# Change in volume per atom and distance to the site's neighbours of point defects in crystals that contain aluminium

This table gives change in volume per atom and distance to the site's neighbours for 10 point defects in crystals that contain aluminium. Calculations done in Quantum ESPRESSO 7.5 at the PBEsol level.

| crystal | crystal structure | defect | change in volume (%) | mean distance to neighbours (Å) |
|---|---|---|---|---|
| K4AlCuF8 | C2/m | 12.5% O | -6.407 | 1.8923 |
| CaAl2 | cubic Laves | 6.25% Zr | -1.245 | 3.2516 |
| Nb3Al | Pm-3n | 25% Zn | -0.462 | 2.8815 |
| HfAlN | Pmn2_1 | 12.5% C | -0.033 | 1.9981 |
| Al2CdSe4 | spinel | 3.12% As | 0.079 | 2.5354 |
| Be2AlGaIr4 | R-3m | Ge-doped, cell of 32 atoms | 0.209 | 2.5008 |
| AlCuTe2 | P3m1 | Zn-doped, cell of 36 atoms | 0.682 | 2.6513 |
| Sc4AlN5 | R-3m | 25% Zr | 1.310 | 2.2401 |
| AlIn5N6 | P3m1 | S-doped, cell of 36 atoms | 3.253 | 2.4948 |
| GaAl3N4 | P3m1 | 25% C, +3% biaxial strain in the (0001) plane | 4.464 | 2.0255 |

GaAl3N4 with 25% C has the largest change in volume per atom in the table, 4.464 %. K4AlCuF8 with 12.5% O has the smallest, -6.407 %. In this table, distance to the site's neighbours does not track change in volume per atom in any visible way.